## Computed mean nearest-neighbour distance and surface energy for films with (001) faces

In the following table, 13 films with (001) faces are compared by their mean nearest-neighbour distance and surface energy, as calculated with PET-MAD-S 1.6 in UPET.

<table>
<tr><th>crystal</th><th>crystal structure</th><th>film</th><th>mean nearest-neighbour distance (Å)</th><th>surface energy (J/m²)</th></tr>
<tr><td>ReTeS(001)</td><td>F-43m</td><td>15.0 Å</td><td>2.4585</td><td>0.6</td></tr>
<tr><td>IrTe2(001)</td><td>Pa-3</td><td>13.1 Å</td><td>2.6269</td><td>0.3</td></tr>
<tr><td>W(001)</td><td>Pm-3n</td><td>5.7 Å</td><td>2.5298</td><td>3.8</td></tr>
<tr><td>Ag(001)</td><td>fcc</td><td>6.1 Å</td><td>2.8737</td><td>1.0</td></tr>
<tr><td>AlAs(001)</td><td>rock salt</td><td>7.9 Å</td><td>2.5784</td><td>0.5</td></tr>
<tr><td>TiSi(001)</td><td>Pnma</td><td>7.5 Å</td><td>2.4445</td><td>2.6</td></tr>
<tr><td>MgAl2Cu(001)</td><td>Cmcm</td><td>14.1 Å</td><td>2.5149</td><td>1.6</td></tr>
<tr><td>ThS2(001)</td><td>Pnma</td><td>12.8 Å</td><td>2.7872</td><td>0.8</td></tr>
<tr><td>MgF2(001)</td><td>rutile</td><td>13.8 Å</td><td>1.9379</td><td>1.2</td></tr>
<tr><td>NbW(001)</td><td>P2_1/m</td><td>10.6 Å</td><td>2.6694</td><td>2.9</td></tr>
<tr><td>Rh(001)</td><td>fcc</td><td>9.5 Å</td><td>2.6363</td><td>2.6</td></tr>
<tr><td>IrSi(001)</td><td>P2_13</td><td>4.7 Å</td><td>2.4110</td><td>1.5</td></tr>
<tr><td>FeSi(001)</td><td>P2_13</td><td>8.8 Å</td><td>2.2750</td><td>2.7</td></tr>
</table>

At 3.8 J/m², W(001) has the highest surface energy in the table, and IrTe2(001), at 0.3 J/m², has the lowest. Knowing the mean nearest-neighbour distance of a crystal in this table gives little indication of its surface energy. With almost equal mean nearest-neighbour distance values of 2.5298 Å and 2.5149 Å, W(001) and MgAl2Cu(001) nevertheless show distinctly different surface energy values, 3.8 J/m² and 1.6 J/m².